### Elastic constant C11, lattice parameter a and Young's modulus of crystals of space group P-43m that contain arsenic, calculated values

The following table reports calculated elastic constant C11, lattice parameter a and Young's modulus for 8 crystals of space group P-43m that contain arsenic. The calculations were made with MACE-MPA-0, and MACE was used throughout.

```
crystal     C11 (GPa)  a (Å)  Young's modulus (GPa)
In4Sb3As         56.3   6.51                  46.91
Al4Sb3As         80.0   6.08                  69.05
Mg3Cu3As4        82.8   5.87                  55.61
Ga4SbAs3         73.8   5.86                  70.84
Mg4Cu4AsP3      106.4   5.85                  78.23
Ga3AlAs4         96.1   5.74                  86.81
Mg3Ni3As4       107.8   5.73                  59.03
Al4As3P         121.5   5.66                 100.44
```

The highest Young's modulus in the table belongs to Al4As3P (100.44 GPa). The lowest is that of In4Sb3As (46.91 GPa). Crystals with a larger lattice parameter a tend, on the whole, to have a lower Young's modulus. An exception is found in Ga4SbAs3 and Mg3Ni3As4. The lattice parameter a of Ga4SbAs3 is larger (5.86 Å against 5.73 Å), but its Young's modulus, at 70.84 GPa, is higher than that of Mg3Ni3As4, at 59.03 GPa.